# Tabulated substitution energy and density of states near the Fermi level for point defects in crystals that contain platinum

Collected below are the substitution energy and density of states near the Fermi level of 12 point defects in crystals that contain platinum, obtained from PBEsol calculations carried out with CP2K.

| crystal | crystal structure | defect | substitution energy (eV) | DOS within 0.4 eV of the Fermi level (states/eV per atom) |
|---|---|---|---|---|
| Co2PdPtSi4 | Pm | Au-doped, cell of 32 atoms | 1.4 | 0.3 |
| NiPtSi | P-62m | In-doped, cell of 27 atoms | 1.4 | 0.4 |
| PtSn2 | fluorite | Au-doped, cell of 24 atoms | 0.9 | 0.4 |
| InPt3 | Cu3Au type | Cd-doped, cell of 32 atoms | 0.8 | 0.7 |
| InPt5P | P4/mmm | Cd-doped, cell of 28 atoms | 0.7 | 0.3 |
| PtSb2 | Pa-3 | In-doped, cell of 24 atoms | 0.7 | 0.3 |
| Pt3SiGe | Cmcm | Sn-doped, cell of 30 atoms | 0.5 | 0.3 |
| Ti2PtIrSi4 | Pm | Hf-doped, cell of 32 atoms | 0.3 | 0.5 |
| Pt2MoSi3 | Pmc2_1 | Ga-doped, cell of 24 atoms | 0.3 | 0.2 |
| PdPt3Si2Ge2 | Pm | Ga-doped, cell of 32 atoms | −0.2 | 0.3 |
| Pt2Si | P31m | Pd-doped, cell of 27 atoms | −0.4 | 0.2 |
| Pt | fcc | Lu-doped, cell of 36 atoms | −3.9 | 1.4 |

No clear relation between density of states near the Fermi level and substitution energy emerges from this table.

Defect energies in this section are for neutral defects, with atoms exchanged with the pure elements.